**Surface energy, electron affinity and mean nearest-neighbour distance calculated for films that contain aluminium**

All values of surface energy, electron affinity and mean nearest-neighbour distance in this table come from PBEsol calculations performed with the unnamed code on 9 films that contain aluminium.

```json
[
  {"crystal": "LiAlO2(11-20)", "crystal structure": "R-3m", "film": "11.2 Å", "surface energy (J/m²)": 2.2, "electron affinity (eV)": 2.229, "mean nearest-neighbour distance (Å)": 1.895},
  {"crystal": "GaAlN2(11-20)", "crystal structure": "R3m", "film": "6.3 Å", "surface energy (J/m²)": 2.2, "electron affinity (eV)": 3.785, "mean nearest-neighbour distance (Å)": 1.843},
  {"crystal": "AlGa2N3(100)", "crystal structure": "Imm2", "film": "6.3 Å", "surface energy (J/m²)": 2.1, "electron affinity (eV)": 3.920, "mean nearest-neighbour distance (Å)": 1.853},
  {"crystal": "AlGaO3(010)", "crystal structure": "Cc", "film": "8.4 Å", "surface energy (J/m²)": 1.1, "electron affinity (eV)": 4.093, "mean nearest-neighbour distance (Å)": 1.731},
  {"crystal": "Al4GaSbAs4(11-20)", "crystal structure": "R3m", "film": "6.1 Å", "surface energy (J/m²)": 0.8, "electron affinity (eV)": 5.044, "mean nearest-neighbour distance (Å)": 2.464},
  {"crystal": "AlSb(110)", "crystal structure": "zinc blende", "film": "13.1 Å", "surface energy (J/m²)": 0.6, "electron affinity (eV)": 4.252, "mean nearest-neighbour distance (Å)": 2.654},
  {"crystal": "SrAlGaSe4(101)", "crystal structure": "P4/nbm", "film": "9.6 Å", "surface energy (J/m²)": 0.6, "electron affinity (eV)": 3.790, "mean nearest-neighbour distance (Å)": 2.450},
  {"crystal": "Al4Sb3As(11-20)", "crystal structure": "R3m", "film": "8.5 Å", "surface energy (J/m²)": 0.6, "electron affinity (eV)": 4.263, "mean nearest-neighbour distance (Å)": 2.575},
  {"crystal": "AlGaBi2(11-20)", "crystal structure": "P3m1", "film": "6.7 Å", "surface energy (J/m²)": 0.4, "electron affinity (eV)": 4.409, "mean nearest-neighbour distance (Å)": 2.731}
]
```

In most cases, a larger electron affinity goes together with a lower surface energy. This does not hold for AlGaO3(010) compared with SrAlGaSe4(101). With a larger electron affinity, 4.093 eV versus 3.790 eV, AlGaO3(010) nonetheless has a higher surface energy, 1.1 J/m² versus 0.6 J/m². Another exception concerns Al4GaSbAs4(11-20) and AlSb(110): Al4GaSbAs4(11-20) has the larger electron affinity of the two (5.044 eV versus 4.252 eV), yet its surface energy (0.8 J/m²) is higher than that of AlSb(110) (0.6 J/m²). The smallest electron affinity is found for LiAlO2(11-20) (2.229 eV), the largest electron affinity for Al4GaSbAs4(11-20) (5.044 eV).